### Computed minimum optical phonon frequency, formation energy and shear modulus of selected crystals that contain gallium

Calculations with PET-MAD-S 1.6 in UPET 0.3.1 provided the minimum optical phonon frequency, formation energy and shear modulus of the 15 crystals that contain gallium in the table. The column of mean atomic masses follows from the formulas and requires no calculation of the crystals.

| crystal | min. optical phonon at Γ (cm⁻¹) | formation energy (eV/atom) | mean atomic mass (u) | shear modulus (GPa) |
|---|---|---|---|---|
| AlGa2In2As5 (R3m) | 37 | -0.427 | 77.1 | 33 |
| Al5Ga2InAs6N2 (Pm) | 49 | -0.520 | 54.2 | 48 |
| Al2Ga3Sb2As3 (Imm2) | 55 | -0.392 | 73.1 | 36 |
| AlGa3Sb2As2 (Cm) | 54 | -0.317 | 78.7 | 33 |
| Al4Ga3As6P (Cm) | 70 | -0.551 | 57.0 | 41 |
| AlGaCu2SeS3 (P1) | 66 | -0.812 | 49.9 | 32 |
| AlGa2SbAs2 (Imm2) | 67 | -0.381 | 73.0 | 36 |
| Ga5SbAs2P2 (Cm) | 64 | -0.404 | 68.2 | 42 |
| GaIn5As3P3 (Cm) | 50 | -0.383 | 80.1 | 30 |
| Al4GaAs2P3 (Imm2) | 83 | -0.643 | 42.0 | 44 |
| AlGa2SbAs2 (Cm) | 55 | -0.387 | 73.0 | 37 |
| Lu4AlGaIn4N10 (Pm) | 60 | -0.933 | 69.8 | 96 |
| AlGa3In4SbN7 (Pm) | 64 | -0.295 | 57.2 | 65 |
| Ga3SbAsP (Imm2) | 68 | -0.354 | 72.8 | 40 |
| YSc2GaN4 (C2/m) | -96 | -1.569 | 38.1 | 113 |

Crystals with a higher shear modulus tend to have a lower mean atomic mass, although not without exception. Compared with AlGaCu2SeS3, Ga3SbAsP has a higher shear modulus (40 GPa against 32 GPa) and nevertheless a higher mean atomic mass (72.8 u against 49.9 u). The same deviation occurs for Lu4AlGaIn4N10 relative to Al4Ga3As6P. The higher shear modulus belongs to Lu4AlGaIn4N10 (96 GPa vs. 41 GPa), but its mean atomic mass is higher (69.8 u vs. 57.0 u). Imaginary phonon frequencies are listed as negative values. A structure with such a mode is not stable in the form given.